Results for crystals of space group Imm2 that contain phosphorus: band gaps

Entries: 10 crystals of space group Imm2 that contain phosphorus. Columns: band gaps, as calculated with r2SCAN in VASP 6.6.1. These calculations use structures previously relaxed with PBE. Unlike the other columns, the mean atomic mass needs no calculation: the formula fixes it.

| crystal | mean atomic mass (u) | band gap (eV) |
|---|---|---|
| TaNbAsP | 94.94 | 0.00 |
| Ga2SbAsP2 | 66.35 | 0.00 |
| Ta2AsP | 116.95 | 0.00 |
| TaVAsP | 84.45 | 0.00 |
| In3SbAsP | 95.35 | 0.00 |
| Ga2In3As2P3 | 72.67 | 0.57 |
| Al2B3PN4 | 17.34 | 1.34 |
| Al5SbAs3P | 51.24 | 1.43 |
| Al5As4P | 46.56 | 1.79 |
| AlGa4P5 | 46.07 | 1.90 |

In most cases a higher mean atomic mass comes with a smaller band gap. Not every pair follows this. For Al5As4P the mean atomic mass is 46.56 u, for Al2B3PN4 it is 17.34 u, yet the band gap of Al5As4P, at 1.79 eV, is larger than the 1.34 eV of Al2B3PN4. The mean band gap is 1.61 eV among the 4 crystals that contain aluminium and 0.09 eV among the rest.